### Tabulated mean nearest-neighbour distance, ionisation energy and band gap for films with (11-20) faces

In the table that follows, 10 films with (11-20) faces are listed together with their mean nearest-neighbour distance, ionisation energy and band gap, as calculated with r2SCAN in VASP.

| crystal | crystal structure | film | mean nearest-neighbour distance (Å) | ionisation energy (eV) | band gap (eV) |
|---|---|---|---|---|---|
| Cs2O(11-20) | R-3m | 6.2 Å | 2.658 | 2.308 | 1.1 |
| CuRhO2(11-20) | R-3m | 6.1 Å | 1.865 | 4.640 | 0.3 |
| SiGe2C(11-20) | P3m1 | 7.1 Å | 2.046 | 4.821 | 0.3 |
| GaIn4As5(11-20) | R3m | 6.4 Å | 2.575 | 5.166 | 0.7 |
| Al2GaSb3(11-20) | P3m1 | 4.3 Å | 2.613 | 5.264 | 1.6 |
| Al4GaSb2As3(11-20) | R3m | 6.2 Å | 2.488 | 5.345 | 0.4 |
| MgHg2Te2S(11-20) | P3m1 | 8.9 Å | 2.598 | 5.638 | 1.4 |
| Al2SbP(11-20) | R3m | 4.1 Å | 2.375 | 5.772 | 2.2 |
| MgZnSeS(11-20) | R3m | 6.0 Å | 2.351 | 6.211 | 3.1 |
| CdZnS2(11-20) | R3m | 7.9 Å | 2.339 | 6.293 | 2.4 |

A tendency is seen for the ionisation energy to increase with the band gap: crystals with a larger band gap mostly show a higher ionisation energy. An exception is provided by Cs2O(11-20) and SiGe2C(11-20). The band gap is larger for Cs2O(11-20), at 1.1 eV compared with 0.3 eV, yet the ionisation energy of Cs2O(11-20) is lower, at 2.308 eV compared with 4.821 eV. Averaged over the 3 crystals that contain sulfur, the band gap amounts to 2.3 eV. For the rest of the table the corresponding mean is 0.9 eV.